Computed elastic constant C13 and Debye temperature of crystals that contain silicon

Listed below are 7 crystals that contain silicon together with their elastic constant C13 and Debye temperature. The values come from MACE-MPA-0 calculations performed in MACE.

| crystal | structure | C13 (GPa) | elastic Debye temperature (K) |
|---|---|---|---|
| SrNbRu2Si2 | P4mm | 68.1 | 294 |
| InCuSi2O6 | R3 | 83.3 | 549 |
| ZrZnSi | P-62m | 82.9 | 401 |
| VMoSiC | P3m1 | 126.6 | 492 |
| Ba4AlGa3Si4H4 | P3m1 | 28.1 | 325 |
| Nb6AlSiC4 | P-6m2 | 165.8 | 553 |
| Si5Ge2SnC4 | R3 | 88.0 | 464 |

Among the crystals listed, Nb6AlSiC4 has the highest Debye temperature, at 553 K, while SrNbRu2Si2 has the lowest, at 294 K. The elastic constants C13 and Debye temperatures broadly follow each other: where the elastic constant C13 is higher, the Debye temperature is mostly higher too.

The trend does not hold for SrNbRu2Si2 and Ba4AlGa3Si4H4. Although the elastic constant C13 of SrNbRu2Si2 is higher (68.1 GPa compared with 28.1 GPa), its Debye temperature of 294 K is lower than the 325 K of Ba4AlGa3Si4H4. For the 3 entries that contain carbon, the Debye temperature averages 503 K. The corresponding mean for the other entries is 392 K. With elastic constants C13 of 83.3 GPa and 82.9 GPa, InCuSi2O6 and ZrZnSi are nearly alike in this respect, but their Debye temperatures, 549 K and 401 K, are clearly apart.